Calculated density of states near the Fermi level, work function, surface energy and mean nearest-neighbour distance of films that contain tantalum

Here we collect the density of states near the Fermi level, work function, surface energy and mean nearest-neighbour distance of 10 films that contain tantalum. The values come from calculations with r2SCAN, run in the unnamed plane-wave code.

\begin{tabular}{lrrrrrr}
\hline
crystal & crystal structure & film & DOS within 0.2 eV of the Fermi level (states/eV per atom) & work function (eV) & surface energy (J/m²) & mean nearest-neighbour distance (Å) \\
\hline
Ti2TaBi(110) & P4/mmm & 9.8 Å & 0.86 & 4.22 & 1.3 & 2.79 \\
TaAl5Rh4(110) & P4/mmm & 6.2 Å & 0.61 & 4.65 & 2.1 & 2.55 \\
Ta6Al7(10-11) & R-3m & 8.7 Å & 0.58 & 3.99 & 2.2 & 2.65 \\
YTaC2(11-20) & R-3m & 9.7 Å & 0.16 & 3.03 & 2.4 & 2.17 \\
ZrTa2N3(10-10) & P-62m & 18.3 Å & 0.33 & 4.81 & 3.0 & 2.11 \\
TaWMo2(010) & Cmm2 & 9.1 Å & 0.71 & 4.72 & 3.0 & 2.71 \\
TaNb5N6(10-10) & P-62m & 13.3 Å & 0.38 & 4.12 & 3.2 & 2.18 \\
TiTaC(11-20) & P3m1 & 6.1 Å & 0.73 & 3.34 & 3.2 & 2.07 \\
TaNb2N3(010) & Amm2 & 8.9 Å & 0.49 & 4.30 & 3.3 & 2.15 \\
Ta2C(10-10) & CdI2 type & 8.0 Å & 0.71 & 3.72 & 3.9 & 2.14 \\
\hline
\end{tabular}

In this table, the surface energy of Ta2C(10-10) is the highest, at 3.9 J/m². That of Ti2TaBi(110) is the lowest, at 1.3 J/m². The surface energy and the mean nearest-neighbour distance tend to move in opposite directions. A higher surface energy usually goes with a smaller mean nearest-neighbour distance. An exception is TaWMo2(010). Its surface energy of 3.0 J/m² is higher than the 2.1 J/m² of TaAl5Rh4(110). Its mean nearest-neighbour distance of 2.71 Å is larger than the 2.55 Å of TaAl5Rh4(110).